**Point defects in crystals that contain phosphorus compared by maximum gap near the Fermi level, defect formation energy and maximum shift of a host atom**

Using VASP 6.6.1 and the PBEsol method, we computed the maximum gap near the Fermi level, defect formation energy and maximum shift of a host atom for 7 point defects in crystals that contain phosphorus, and the table gathers them in one place.

| crystal | crystal structure | defect | max. gap near the Fermi level (eV) | defect formation energy (eV) | max. shift of a host atom (Å) |
|---|---|---|---|---|---|
| Mg3AsP | Pmm2 | As-on-P antisite, cell of 30 atoms | 1.2 | 0.078 | 0.10 |
| AlGa2As2P | Pm | As-on-P antisite (next to 3 Al and 1 Ga), cell of 24 atoms | 1.0 | 0.268 | 0.06 |
| AlGaIn2P4 | R3m | Ga-on-In antisite (site 2 of 2), cell of 32 atoms | 0.8 | -0.425 | 0.15 |
| Ga5BP6 | P3m1 | B-on-Ga antisite (site 2 of 5), cell of 36 atoms | 0.5 | 0.629 | 0.31 |
| AlIn3P4 | P-4m2 | P-on-In antisite (site 1 of 2), cell of 32 atoms | 0.3 | 2.235 | 0.12 |
| In2AsP | R3m | P interstitial, cell of 29 atoms | 0.3 | 2.467 | 1.15 |
| GaP | wurtzite | P interstitial, cell of 37 atoms | 0.3 | 4.063 | 1.24 |

There is a general tendency in the table for a larger maximum gap near the Fermi level to go along with a lower defect formation energy. Compare the As-on-P antisite in Mg3AsP and the Ga-on-In antisite in AlGaIn2P4: the maximum gap near the Fermi level is larger for the As-on-P antisite in Mg3AsP (1.2 eV, against 0.8 eV), while the defect formation energy is higher (0.078 eV, against -0.425 eV). No crystal here exceeds the P interstitial in GaP in defect formation energy, which reaches 4.063 eV, and none falls below the Ga-on-In antisite in AlGaIn2P4, at -0.425 eV.

All defects are treated as neutral, with energies given for atoms exchanged with the pure elements.